The minimum direct gap, density and mean nearest-neighbour distance were calculated for 13 crystals that contain indium. The method is PBEsol. The program is ABINIT. The column for mean atomic mass follows directly from each formula.

| crystal | minimum direct gap (eV) | density (g/cm³) | mean nearest-neighbour distance (Å) | mean atomic mass (u) |
|---|---|---|---|---|
| ScInSi2O7 (C2) | 3.607 | 4.2 | 1.72 | 29.8 |
| ScAl2InN4 (R3m) | 2.417 | 5.5 | 2.13 | 33.7 |
| Ga3InO6 (R3) | 2.230 | 6.7 | 1.95 | 42.0 |
| LiInTe2 (I-42d) | 1.449 | 4.8 | 2.75 | 94.2 |
| InBiS3 (R3c) | 1.416 | 5.7 | 2.60 | 84.0 |
| ScAlIn2N4 (Cmmm) | 1.063 | 6.6 | 2.18 | 44.7 |
| Al2InAsP2 (P3m1) | 1.062 | 3.7 | 2.43 | 50.9 |
| In3BP4 (P-43m) | 0.951 | 4.7 | 2.23 | 59.9 |
| InBN2 (R3m) | 0.851 | 6.1 | 1.70 | 38.4 |
| CaInAs (P3m1) | 0.629 | 4.8 | 2.80 | 76.6 |
| AlIn2AsP2 (P3m1) | 0.625 | 4.4 | 2.49 | 65.6 |
| InAlSb2 (P3m1) | 0.395 | 5.0 | 2.71 | 96.3 |
| In4AsP3 (R3m) | 0.193 | 5.0 | 2.56 | 78.4 |

The mean atomic mass and the mean nearest-neighbour distance tend to rise together. A higher mean atomic mass mostly goes with a larger mean nearest-neighbour distance. Compare InBiS3 and CaInAs. InBiS3 has a higher mean atomic mass, 84.0 u against 76.6 u. Yet its mean nearest-neighbour distance is smaller, 2.60 Å against 2.80 Å. The mean nearest-neighbour distance ranges from 1.70 Å for InBN2 to 2.80 Å for CaInAs.